Maximum atomic spin moment and gap between filled and empty levels of point defects in crystals that contain nitrogen, a worked exercise

For this exercise we take 8 point defects in crystals that contain nitrogen and tabulate their maximum atomic spin moment and gap between filled and empty levels. Every value was calculated with r2SCAN+rVV10, using the unnamed code. It should be borne in mind that the atomic positions and cell shapes come from a prior relaxation with PBE.

```
crystal	crystal structure	defect	max. spin moment of an atom (μB)	gap between filled and empty levels (eV)
Si5GeN8	Pm	N vacancy (site 7 of 8), cell of 41 atoms	0.1	0.519
Sc2GaN3	P3m1	Ga vacancy (site 1 of 2), cell of 35 atoms	0.6	0.364
Al3Ga2InN6	P1	Mn-doped, cell of 36 atoms	3.2	0.421
ZrSi2N4	Pm	6.25% O	0.1	0.922
YSc2In3N6	Cm	In vacancy (site 2 of 3), cell of 23 atoms	0.4	0.000
Sc4AlInN6	C2/m	Cd-doped, cell of 24 atoms	0.2	0.028
YSc2Al2InN6	P1	5.56% C	0.4	0.898
ScInN2	R-3m	Fe-doped, cell of 32 atoms	3.8	0.701
```

The gap between filled and empty levels does not follow the maximum atomic spin moment in any obvious way here. Looking down the gap between filled and empty levels column, the values run from 0.000 eV for the In vacancy in YSc2In3N6 up to 0.922 eV for ZrSi2N4 with 6.25% O.